**Mean nearest-neighbour distance, longitudinal speed of sound and elastic constant C33 of crystals of space group R-3m**

We look at 15 crystals of space group R-3m. The table gives their mean nearest-neighbour distance, longitudinal speed of sound and elastic constant C33. The values were calculated in UPET 0.3.1 with PET-OMAD-S.

```
crystal     mean nearest-neighbour distance (Å)  longitudinal speed of sound (km/s)  C33 (GPa)
ZrHf                                     3.1378                                3.45     148.25
Ni3Pb2O2                                 2.1032                                3.48      86.52
CdPbS2                                   2.7777                                3.80     100.50
AuPd4                                    2.7419                                4.12     267.60
Zr2AlRh4Bi                               2.6287                                4.32     168.38
Pd5Pt3                                   2.7462                                4.36     331.15
Nb3W                                     2.7947                                4.48     223.25
Hf2AlC                                   2.4337                                4.79     231.15
LaHfN2                                   2.3398                                5.45     315.95
Cu3AgRu4                                 2.6250                                5.45     357.09
Hf2Mo3N5                                 2.1794                                5.62     388.89
ZrHf2TaN4                                2.2208                                5.88     362.32
Hf2Nb3N5                                 2.2034                                6.66     416.84
MoSiN2                                   1.9969                                9.27     624.92
Si2B13                                   1.7948                               10.40     273.12
```

Sort the crystals by elastic constant C33. The longitudinal speed of sound then mostly grows as well. So a higher elastic constant C33 tends to mean a higher longitudinal speed of sound. The trend fails for Hf2Mo3N5 and Si2B13. Their elastic constant C33 values are 388.89 GPa and 273.12 GPa. Their longitudinal speed of sound values are 5.62 km/s and 10.40 km/s. The longitudinal speed of sound of Hf2Mo3N5 is lower, although its elastic constant C33 is higher. Another exception is AuPd4 compared with Nb3W. Its elastic constant C33 is higher: 267.60 GPa, while Nb3W has 223.25 GPa. Still, its longitudinal speed of sound of 4.12 km/s is lower than the 4.48 km/s of Nb3W. Now group the crystals. Those that contain nitrogen number 5. Their elastic constant C33 averages 421.78 GPa, against 218.70 GPa for the others. MoSiN2 has the highest elastic constant C33 in the table, 624.92 GPa. The lowest elastic constant C33 belongs to Ni3Pb2O2, with 86.52 GPa.